Point defects in crystals that contain titanium, calculated outward shift of the neighbours, maximum shift of a host atom and density of states near the Fermi level

Below are 16 point defects in crystals that contain titanium with their outward shift of the neighbours, maximum shift of a host atom and density of states near the Fermi level. Each value was computed in VASP at the r2SCAN level.

| crystal | crystal structure | defect | mean outward shift of neighbours (Å) | max. shift of a host atom (Å) | DOS within 0.4 eV of the Fermi level (states/eV per atom) |
|---|---|---|---|---|---|
| TiNbAl5Cu | P4/mmm | Nb-on-Ti antisite, cell of 32 atoms | 0.007 | 0.0 | 0.6 |
| Ti5V3Si8 | Cmmm | Ti vacancy (site 1 of 3), cell of 31 atoms | -0.047 | 0.1 | 0.6 |
| Ti2GeC | P6_3/mmc | C vacancy, cell of 31 atoms | 0.059 | 0.1 | 0.5 |
| TiB2 | P6/mmm | B vacancy, cell of 23 atoms | 0.023 | 0.0 | 0.2 |
| Zr3TiN4 | Pm-3m | Ti-on-Zr antisite, cell of 32 atoms | -0.043 | 0.1 | 0.4 |
| TiAl6W | C2/m | W-on-Al antisite (next to 8 Al, 1 Ti and 3 W), cell of 24 atoms | -0.022 | 0.1 | 0.4 |
| Ti3Au | Pm-3n | Ti vacancy, cell of 31 atoms | -0.022 | 0.2 | 1.1 |
| TiMoN2 | Pmm2 | N vacancy (next to 4 Mo and 2 Ti), cell of 31 atoms | 0.016 | 0.0 | 0.3 |
| Ti2TaNbC4 | R3m | Ta-on-Nb antisite, cell of 32 atoms | -0.010 | 0.0 | 0.3 |
| Ti3IrSi4 | Pm | Ti vacancy (site 1 of 3), cell of 31 atoms | -0.135 | 0.2 | 0.5 |
| TiC | rock salt | Ti vacancy, cell of 31 atoms | 0.066 | 0.1 | 0.2 |
| ZrHfTiN3 | P3m1 | Ti vacancy, cell of 23 atoms | 0.100 | 0.1 | 0.3 |
| ZrTi2N3 | P-3m1 | Zr-on-Ti antisite, cell of 24 atoms | 0.057 | 0.1 | 0.4 |
| HfTi2CN2 | Imm2 | N vacancy (site 2 of 2), cell of 29 atoms | 0.073 | 0.1 | 0.3 |
| Ti3CN2 | P-3m1 | Ti vacancy (next to 6 N), cell of 23 atoms | 0.087 | 0.1 | 0.2 |
| Ti2SiGe | Pmmm | Si-on-Ge antisite, cell of 32 atoms | -0.044 | 0.1 | 0.6 |

Of all entries, the Ti vacancy in ZrHfTiN3 shows the largest outward shift of the neighbours, 0.100 Å. At the other end is the Ti vacancy in Ti3IrSi4, with -0.135 Å. In most cases, where the density of states near the Fermi level is higher, the outward shift of the neighbours is smaller.

Not all pairs follow the trend. The C vacancy in Ti2GeC has a higher density of states near the Fermi level than the Ta-on-Nb antisite in Ti2TaNbC4 (0.5 states/eV per atom vs. 0.3 states/eV per atom). Its outward shift of the neighbours is larger, though: 0.059 Å vs. -0.010 Å. The same break in the trend appears for the Ti vacancy in Ti3Au and the Ti vacancy in Ti3IrSi4. The density of states near the Fermi level of the Ti vacancy in Ti3Au (1.1 states/eV per atom) is higher than that of the Ti vacancy in Ti3IrSi4 (0.5 states/eV per atom). Even so, the outward shift of the neighbours of the Ti vacancy in Ti3Au (-0.022 Å) is larger than that of the Ti vacancy in Ti3IrSi4 (-0.135 Å). Mean outward shift of the neighbours: -0.075 Å for the 3 crystals that contain silicon, 0.030 Å for the others.